# Mean nearest-neighbour distance and density of crystals that contain magnesium

Listed here are 16 crystals that contain magnesium with their mean nearest-neighbour distance and density. The values come from calculations with MACE-MPA-0, run in MACE 0.3.16. Being fixed by the formula, the mean atomic mass is listed for reference and was not calculated.

```
crystal               structure  mean nearest-neighbour distance (Å)  mean atomic mass (u)  density (g/cm³)
Mg3BN3                   P4/mmm                                 1.75                  18.0            2.737
CaMgSi2O6                   R-3                                 1.87                  21.7            3.118
Mg3ScAlO6                   R3m                                 1.99                  21.9            3.038
Mg2GeSnN4                    Pc                                 1.99                  37.0            4.618
Mg2WGeO6                     R3                                 2.01                  40.1            5.691
Mg4Zn3O7                     Cm                                 2.13                  29.0            4.869
MgHgF3         cubic perovskite                                 2.19                  56.4            7.098
RbMgF3         cubic perovskite                                 2.23                  33.4            3.954
Mg4CoNiIr10B4              P4/m                                 2.29                 109.0           14.097
MgZnAl4Se8                F-43m                                 2.53                  59.2            4.452
MgCdSe2                     R3m                                 2.62                  73.7            4.269
Li2Mg2AsP                 P-4m2                                 2.62                  28.1            2.457
Mg3Sn3Se2S4                P2/c                                 2.68                  59.6            4.349
LiMgPt4                     P-6                                 2.75                 135.3           14.784
BaMg2P2                   P-3m1                                 2.76                  49.6            3.299
CaMg4Hf                   P-6m2                                 3.01                  52.6            3.514
```

In most cases, a crystal whose mean nearest-neighbour distance is larger also has a higher mean atomic mass. Compared with Mg4CoNiIr10B4, BaMg2P2 has a larger mean nearest-neighbour distance, 2.76 Å against 2.29 Å. Even so, its mean atomic mass of 49.6 u is lower than that of Mg4CoNiIr10B4, 109.0 u. Another exception is formed by Li2Mg2AsP and MgHgF3, since Li2Mg2AsP combines the larger mean nearest-neighbour distance (2.62 Å, versus 2.19 Å for MgHgF3) with a mean atomic mass that is lower (28.1 u, versus 56.4 u).